Table of band gap and lattice parameter a for crystals of space group P1 that contain germanium

The table below lists the band gap and lattice parameter a of 11 crystals of space group P1 that contain germanium, which I calculated with PBE in the unnamed plane-wave code.

```
crystal         band gap (eV)  a (Å)
Si5Ge3                   0.00   5.88
SiGe2Pb                  0.00   7.36
Co2Ni2SiGe3              0.00   5.35
Si3GeSn2C4               0.82   4.89
SiGe3Sn4N8               1.28   5.47
Zn4SiGe2SnN8             1.54   5.26
Zn4Si3GeN8               2.59   5.36
Al4Ga4SiGe3O20           3.08   5.80
YInSiGeO7                3.11   4.86
Al2Ga2SiGeO10            3.33   5.75
Al4Ga4Si3GeO20           3.53   5.73
```

For these crystals, knowing the lattice parameter a says little about the band gap. With PBE, calculated band gaps usually come out smaller than experiment.